Crystals of three elements: mean nearest-neighbour distance, effective hole mass, effective electron mass and density

Listed below are 6 crystals of three elements. Their mean nearest-neighbour distance, effective hole mass, effective electron mass and density were calculated in SIESTA with LDA.

```
crystal           mean nearest-neighbour distance (Å)  hole mass (mₑ)  electron mass (mₑ)  density (g/cm³)
CdPbSe2 (P6_3mc)                               2.6797           1.063                 0.2            6.871
W2TeS3 (C2/m)                                  2.4444           0.747                 0.5            8.695
ZnHgS2 (Cm)                                    2.3820           0.239                 0.1            6.312
NbCu3S4 (P-43m)                                2.3128           0.724                 1.2            4.413
NaBrF (I4/mmm)                                 2.2644           1.011                 0.6            3.783
Al4GaN5 (R3m)                                  1.8830           0.699                 0.4            3.946
```

The highest density belongs to W2TeS3 at 8.695 g/cm³, the lowest density to NaBrF at 3.783 g/cm³. On the whole, the larger the mean nearest-neighbour distance, the higher the density. Against the trend, CdPbSe2 has a larger mean nearest-neighbour distance than W2TeS3, 2.6797 Å against 2.4444 Å, while its density of 6.871 g/cm³ is lower than the 8.695 g/cm³ of W2TeS3. Crystals that contain sulfur (3 of them) average 6.473 g/cm³ in density, against 4.867 g/cm³ for the others.